The following table holds calculated band gap and maximum atomic spin moment for 7 crystals that contain vanadium. The calculations used rSCAN and were run in GPAW. Relaxation of the crystal structures had been done with PBE+D3(BJ) before the present calculations. The mean atomic mass requires no calculation of the crystal. It follows from the formula alone.

```
crystal    structure  band gap (eV)  max. spin moment of an atom (μB)  mean atomic mass (u)
VI2        CdI2 type          1.878                             2.566                101.58
VWSe4          P-6m2          0.000                             1.034                 91.78
ScVTe2Se2      P-6m2          0.000                             1.214                 84.84
VSbSe4         P-6m2          0.000                             1.176                 81.43
NbVSe4         P-6m2          0.000                             1.074                 76.62
VBr2       CdI2 type          2.050                             2.574                 70.25
VCl2       CdI2 type          2.156                             2.564                 40.61
```

Of the crystals in the table, VBr2 has the largest maximum atomic spin moment, 2.574 μB, and VWSe4 the smallest maximum atomic spin moment, 1.034 μB. As a tendency, the maximum atomic spin moment is larger in those crystals whose band gap is larger. The tendency does not hold for VCl2 and VI2. Although VCl2 has a larger band gap (2.156 eV, compared with 1.878 eV), its maximum atomic spin moment is smaller: 2.564 μB against 2.566 μB. For VCl2 2.564 μB, VBr2 2.574 μB, VI2 2.566 μB, the maximum atomic spin moment does not move steadily up or down as the changing element descends the group.